Calculated longitudinal speed of sound, bulk modulus, band gap and mean nearest-neighbour distance of crystals that contain oxygen

Calculated values of longitudinal speed of sound, bulk modulus, band gap and mean nearest-neighbour distance are given for 15 crystals that contain oxygen. All calculations were carried out in CP2K at the LDA level.

```
crystal         structure  longitudinal speed of sound (km/s)  bulk modulus (GPa)  band gap (eV)  mean nearest-neighbour distance (Å)
NiO                  R-3m                                6.92               253.1            0.6                                2.033
ZrSnO4             P2_1/c                                7.36               237.1            3.0                                2.042
SnO2                 Pa-3                                6.91               214.1            1.0                                2.065
AlInO3   cubic perovskite                                7.15               203.4            0.0                                1.971
YGaO3                 R3c                                6.43               160.8            3.9                                1.989
ScSbO4           I4_1/amd                                6.52               160.7            2.2                                1.917
Cu2O                Pn-3m                                4.73               140.5            0.6                                1.820
MgO              wurtzite                                8.02               121.2            3.2                                1.967
TlBiO3   cubic perovskite                                4.37               111.8            0.0                                2.294
PbTiO3               P4mm                                4.72               106.7            1.5                                1.982
RbBiO3   cubic perovskite                                5.09                93.6            0.0                                2.299
CaHgO2               R-3m                                3.93                82.9            2.3                                2.048
PNO            I2_12_12_1                                6.68                52.8            5.1                                1.573
AsNO           I2_12_12_1                                4.39                43.7            2.7                                1.744
BSbO4                 I-4                                3.99                40.5            2.8                                1.537
```

- The longitudinal speed of sound and the bulk modulus largely increase together: the higher the bulk modulus, the higher the longitudinal speed of sound in most cases.
- An exception to this tendency is SnO2: its bulk modulus is higher than that of MgO (214.1 GPa against 121.2 GPa), yet its longitudinal speed of sound is lower (6.91 km/s against 8.02 km/s).
- Of all entries, NiO has the highest bulk modulus, at 253.1 GPa, and BSbO4 the lowest, at 40.5 GPa.